### Iodine-doped crystals: change in volume per atom, substitution energy and distance to the site's neighbours

The table lists change in volume per atom, substitution energy and distance to the site's neighbours for 6 iodine-doped crystals. All values were calculated with rev-vdW-DF2 in CP2K 2026.2.

```
crystal    crystal structure                                                               defect  change in volume (%)  substitution energy (eV)  mean distance to neighbours (Å)
Sn3Se4S2                  Cm                                            I-doped, cell of 27 atoms                 3.582                     -0.10                            3.117
Pb3SeS2               I4/mmm                                            I-doped, cell of 30 atoms                 2.826                      0.52                            3.334
MoSeS                 P6_3mc  I-doped, +1.5% biaxial strain in the (0001) plane, cell of 24 atoms                 2.938                      2.11                            2.819
TaMoSe2S2              P-6m2                                            I-doped, cell of 24 atoms                 0.252                      0.59                            2.771
TaWMo2Se8               Pmm2                                            I-doped, cell of 24 atoms                 0.444                      1.07                            2.791
RuBr3               P6_3/mcm                                            I-doped, cell of 24 atoms                 1.521                      0.27                            2.690
```

The distance to the site's neighbours and the change in volume per atom mostly rise together. Where the distance to the site's neighbours is larger, the change in volume per atom is usually larger too. I-doped Pb3SeS2 and I-doped Sn3Se4S2 are an example of an exception. Although the distance to the site's neighbours of I-doped Pb3SeS2 is larger, at 3.334 Å against 3.117 Å, its change in volume per atom is smaller, at 2.826 % against 3.582 %. The largest change in volume per atom in the table is that of I-doped Sn3Se4S2, 3.582 %. The smallest is that of I-doped TaMoSe2S2, 0.252 %. Of the crystals in the table, 3 contain molybdenum. Their mean change in volume per atom is 1.211 %. For the rest the mean is 2.643 %.

Defect energies are given for atoms exchanged with the pure elements. The defects carry no charge.